## Summary of elastic constant C13, elastic constant C33 and volume per atom for crystals of space group R-3m that contain fluorine

Below are the elastic constant C13, elastic constant C33 and volume per atom of 12 crystals of space group R-3m that contain fluorine, as calculated using PET-MAD-S 1.6 in UPET.

| crystal | C13 (GPa) | C33 (GPa) | volume per atom (Å³) |
|---|---|---|---|
| K4AsF | 11.7 | 40.94 | 29.660 |
| Cs2HF | 11.8 | 22.36 | 29.276 |
| CsRbF2 | 21.8 | 33.68 | 24.639 |
| Na4AsF | 7.6 | 78.46 | 20.302 |
| Sr2NF | 25.4 | 107.43 | 19.056 |
| Ga2SbF | 57.6 | 89.25 | 18.333 |
| KClF2 | 20.3 | 77.03 | 17.290 |
| SrCdF4 | 71.7 | 134.25 | 14.494 |
| NaSbF4 | 34.3 | 64.52 | 14.132 |
| Li4AsF | 30.3 | 79.65 | 13.240 |
| NaInF4 | 40.7 | 89.08 | 12.688 |
| NaAsF4 | 44.9 | 82.67 | 12.603 |

- The largest volume per atom belongs to K4AsF (29.660 Å³) and the smallest to NaAsF4 (12.603 Å³).
- The data suggest that the elastic constant C13 is generally lower for crystals with a larger volume per atom.
- Compare Ga2SbF with Li4AsF: volume per atom 18.333 Å³ against 13.240 Å³, elastic constant C13 57.6 GPa against 30.3 GPa. Here the larger volume per atom comes with a higher elastic constant C13, contrary to the tendency.
- The 4 crystals that contain sodium have a mean volume per atom of 14.931 Å³, against 20.748 Å³ for the remainder.